### Band gaps for a set of crystals that contain selenium

Listed are 8 crystals that contain selenium together with their band gaps. The values were calculated in the unnamed code with r2SCAN. The calculations start from structures that had already been relaxed at the PBEsol level. The column giving the mean atomic mass follows from the formula and therefore carries no computational uncertainty.

| crystal | structure | band gap (eV) | mean atomic mass (u) |
|---|---|---|---|
| Pb2SeS | R-3m | 0.53 | 131.36 |
| CdCuSeS | R3m | 0.00 | 71.75 |
| Zr4SeO7 | Pmm2 | 1.52 | 46.32 |
| MnCoSeC | Pmn2_1 | 0.00 | 51.21 |
| FeCu2SnSe4 | I-42m | 0.00 | 77.19 |
| InGeSbSe4 | I-4m2 | 0.00 | 89.30 |
| Cd2TeSe | P-4m2 | 1.01 | 107.85 |
| Ge6Se7S5 | P1 | 2.08 | 63.83 |

No consistent relation between the mean atomic mass and the band gap can be seen in these data.